This table collects calculated density, volume per atom and electron mean free path at 300 K for 10 crystals that contain nickel, obtained with r2SCAN in the unnamed plane-wave code.

<table>
<tr><th>crystal</th><th>structure</th><th>density (g/cm³)</th><th>volume per atom (Å³)</th><th>electron mean free path at 300 K (nm)</th></tr>
<tr><td>BaNiCu2</td><td>R3m</td><td>6.54</td><td>20.51</td><td>10.4</td></tr>
<tr><td>Ti2NiMo</td><td>P4/mmm</td><td>7.13</td><td>14.57</td><td>3.7</td></tr>
<tr><td>AlNi</td><td>P2_13</td><td>5.93</td><td>11.99</td><td>13.3</td></tr>
<tr><td>Al2Ni</td><td>P-3m1</td><td>4.64</td><td>13.45</td><td>16.4</td></tr>
<tr><td>NiPdGe2</td><td>Pmc2_1</td><td>8.76</td><td>14.70</td><td>10.5</td></tr>
<tr><td>In2Ni3S2</td><td>R-3m</td><td>6.93</td><td>16.08</td><td>8.9</td></tr>
<tr><td>Al3NiCu2</td><td>P-3m1</td><td>5.93</td><td>12.44</td><td>23.2</td></tr>
<tr><td>Al2NiCu</td><td>Heusler</td><td>5.97</td><td>12.25</td><td>22.2</td></tr>
<tr><td>NiSe</td><td>NiAs type</td><td>7.52</td><td>15.20</td><td>3.8</td></tr>
<tr><td>TaAl3Ni2</td><td>P4/mmm</td><td>7.90</td><td>13.29</td><td>12.4</td></tr>
</table>

The electron mean free path at 300 K ranges from 3.7 nm for Ti2NiMo to 23.2 nm for Al3NiCu2. In this table, the electron mean free path at 300 K tends to fall as the volume per atom rises. Against this tendency, BaNiCu2 combines a larger volume per atom than Ti2NiMo (20.51 Å³ against 14.57 Å³) with an electron mean free path at 300 K that is longer (10.4 nm against 3.7 nm). For the 5 crystals that contain aluminium, the mean electron mean free path at 300 K comes to 17.5 nm. The remaining crystals average 7.5 nm.